# Computed values of electron affinity and ionisation energy in films with (11-20) faces

The table lists electron affinity and ionisation energy for 8 films with (11-20) faces. All values were calculated with PBEsol in the unnamed code.

| crystal | crystal structure | film | electron affinity (eV) | ionisation energy (eV) |
|---|---|---|---|---|
| MnNiF6(11-20) | R-3 | 9.9 Å | 7.92 | 7.98 |
| Al3GaO6(11-20) | R-3 | 7.3 Å | 4.52 | 7.74 |
| LiSbO3(11-20) | R-3 | 7.8 Å | 5.19 | 7.31 |
| ZnGeO3(11-20) | R-3 | 5.0 Å | 5.02 | 7.09 |
| AlIn2P3(11-20) | P3m1 | 6.1 Å | 4.82 | 5.43 |
| ZnHg4Te4Se(11-20) | R3m | 6.7 Å | 4.19 | 5.03 |
| WSiC2(11-20) | P3m1 | 7.7 Å | 4.76 | 4.88 |
| Ca2NCl(11-20) | R-3m | 10.9 Å | 1.62 | 3.00 |

Sorting by ionisation energy gives a rough picture of the electron affinity. Crystals with a higher ionisation energy mostly also have a larger electron affinity. Compare Al3GaO6(11-20) with ZnGeO3(11-20). The ionisation energy is 7.74 eV for Al3GaO6(11-20) and 7.09 eV for ZnGeO3(11-20), so it is higher for Al3GaO6(11-20). The electron affinity is 4.52 eV for Al3GaO6(11-20) and 5.02 eV for ZnGeO3(11-20), which is smaller for Al3GaO6(11-20).